### Computed values of distance to the site's neighbours and substitution energy for nitrogen-doped crystals

The following values of distance to the site's neighbours and substitution energy were computed for 16 nitrogen-doped crystals. All calculations were performed with PET-OMat-S in UPET.

```
crystal      crystal structure                                                             defect  mean distance to neighbours (Å)  substitution energy (eV)
LaB6                     Pm-3m                                          N-doped, cell of 28 atoms                           1.6918                       2.3
LaB4C2                    Amm2                                          N-doped, cell of 28 atoms                           1.9289                      -1.0
CuAsS                     Pnma                                          N-doped, cell of 24 atoms                           1.9321                       1.8
TiSiC2                     R3m                                          N-doped, cell of 28 atoms                           1.9642                      -3.0
TiSi3C4                   P3m1                                          N-doped, cell of 32 atoms                           1.9699                      -2.0
Al2CS                      R3m  N-doped, −2% biaxial strain in the (0001) plane, cell of 28 atoms                           1.9711                      -2.2
WSeS                         –                                   N-doped, sheet, cell of 36 atoms                           2.0453                       1.6
Mg2SeS                   F-43m                                          N-doped, cell of 32 atoms                           2.0515                       2.8
V5S4                      I4/m                                          N-doped, cell of 27 atoms                           2.1391                       0.8
Nb2InC                P6_3/mmc                                          N-doped, cell of 32 atoms                           2.1956                      -0.7
AlIn5As2P4                  Cm                                          N-doped, cell of 36 atoms                           2.2139                       0.9
SiGe                      Imm2   N-doped, −1% biaxial strain in the (001) plane, cell of 32 atoms                           2.2218                       0.6
PaSO              half-Heusler                                          N-doped, cell of 24 atoms                           2.2476                      -3.4
Al3In3Sb4P2               P3m1                                          N-doped, cell of 36 atoms                           2.2947                       1.6
ZrTa4C5                   R-3m                                          N-doped, cell of 40 atoms                           2.2963                      -1.3
TaC                  rock salt                                          N-doped, cell of 32 atoms                           2.3049                      -0.8
```

The substitution energy and the distance to the site's neighbours appear to vary independently of each other in this set.

Each defect is neutral, and its energy is calculated for atoms exchanged with the pure elements.